For 10 crystals that contain nitrogen, the elastic constant C33 and Poisson's ratio given here were calculated with PET-OMat-S, using UPET.

\begin{tabular}{lrrr}
\hline
crystal & structure & C33 (GPa) & Poisson's ratio \\
\hline
Sc5Al2InN8 & I-4m2 & 190.2 & 0.3338 \\
HfSn5N8 & I-4 & 131.2 & 0.3258 \\
HfTaVN3 & P3m1 & 356.7 & 0.3147 \\
YAlN2 & R-3m & 386.8 & 0.3034 \\
HfNbN2 & P-3m1 & 525.0 & 0.2745 \\
YAlN2 & P-3m1 & 415.2 & 0.2700 \\
NbMoCN & P3m1 & 622.7 & 0.2668 \\
Hf4VN5 & R-3m & 402.2 & 0.2654 \\
TiMo2N3 & P-6m2 & 628.4 & 0.2644 \\
Zr5HfN6 & P-6m2 & 471.6 & 0.2482 \\
\hline
\end{tabular}

Sc5Al2InN8 shows the highest Poisson's ratio in the table (0.3338), while the lowest belongs to Zr5HfN6 (0.2482). Crystals with a higher elastic constant C33 mostly have a lower Poisson's ratio. For HfNbN2 (elastic constant C33 525.0 GPa, Poisson's ratio 0.2745) and Hf4VN5 (elastic constant C33 402.2 GPa, Poisson's ratio 0.2654), the tendency fails: the higher elastic constant C33 belongs to HfNbN2, yet its Poisson's ratio is higher.